### Computed lattice parameter a, effective electron mass, effective hole mass and minimum direct gap for a set of crystals of the CsCl type

The table below lists the lattice parameter a, effective electron mass, effective hole mass and minimum direct gap of 7 crystals of the CsCl type. All values were calculated with r2SCAN in GPAW 26.7.0.

| crystal | a (Å) | electron mass (mₑ) | hole mass (mₑ) | minimum direct gap (eV) |
|---|---|---|---|---|
| NaCl | 3.46 | 0.4 | 1.24 | 5.46 |
| CsI | 4.61 | 0.3 | 1.01 | 4.60 |
| KI | 4.29 | 0.3 | 0.85 | 4.42 |
| RbI | 4.43 | 0.3 | 0.93 | 4.39 |
| NaBr | 3.69 | 0.3 | 0.99 | 4.38 |
| NaI | 4.04 | 0.3 | 0.76 | 3.36 |
| CsAu | 4.28 | 0.3 | 0.21 | 1.84 |

In this table, a larger minimum direct gap mostly goes along with a larger effective hole mass. This does not hold for KI and NaBr. Although KI has the larger minimum direct gap of the two (4.42 eV against 4.38 eV), its effective hole mass is smaller, at 0.85 mₑ against 0.99 mₑ. The series NaCl 5.46 eV, NaBr 4.38 eV, NaI 3.36 eV differs only in one element, taken further down the same group each time. Along it, the minimum direct gap decreases at every step.